# Calculated substitution energy and distance to the site's neighbours of point defects in crystals that contain sulfur

Calculations with r2SCAN, carried out in the unnamed plane-wave code, provide the substitution energy and distance to the site's neighbours of the 17 point defects in crystals that contain sulfur listed in the table below.

```
crystal     crystal structure                                                                defect  substitution energy (eV)  mean distance to neighbours (Å)
TaSn2Se3S3                  –                                      I-doped, sheet, cell of 27 atoms                      0.10                             3.12
Cd5Te2SeS2                R3m                                             I-doped, cell of 30 atoms                      1.02                             3.08
GeSnSeS3                 C2/m                                            Br-doped, cell of 24 atoms                     −0.47                             2.88
Cu2ZnSnS4               I-42m                                            Pb-doped, cell of 40 atoms                      1.71                             2.78
TiNbS4                   Cmmm                                            Cl-doped, cell of 24 atoms                     −0.94                             2.75
Cu2GeS3                  Imm2                                            Br-doped, cell of 30 atoms                      0.99                             2.71
LaMo6S8                   R-3                                            Se-doped, cell of 30 atoms                      0.44                             2.62
InAgS2                   Fdd2     Hg-doped, −1% biaxial strain in the (110) plane, cell of 32 atoms                      1.09                             2.62
Nb3S4                  P6_3/m                                            Mo-doped, cell of 28 atoms                      0.94                             2.58
Co2CuS4                spinel                                            Bi-doped, cell of 28 atoms                      1.84                             2.55
CaSO4                    Cmcm                                            In-doped, cell of 48 atoms                      6.35                             2.51
In5AgSe4S4              P-42m                                            Zr-doped, cell of 28 atoms                     −1.08                             2.50
CuInS2                  P-4m2                                            As-doped, cell of 32 atoms                      1.45                             2.45
MgCu2SiS4              Pmn2_1                                            In-doped, cell of 32 atoms                      0.88                             2.44
ZnS                       R3m                                            Se-doped, cell of 40 atoms                      0.38                             2.42
Ga2TeS2                I4_1md                                            Se-doped, cell of 30 atoms                     −0.35                             2.37
CdS                       R3m  Cu-doped, −0.75% biaxial strain in the (111) plane, cell of 32 atoms                      1.74                             2.31
```

The distance to the site's neighbours ranges from 2.31 Å for Cu-doped CdS to 3.12 Å for I-doped TaSn2Se3S3. The distance to the site's neighbours does not appear to follow the substitution energy in any consistent way across this set of crystals. Among the 3 crystals that contain tin, the distance to the site's neighbours averages 2.93 Å, whereas the remaining crystals average 2.56 Å. Energies are reported for neutral defects, the atoms being exchanged with the pure elements.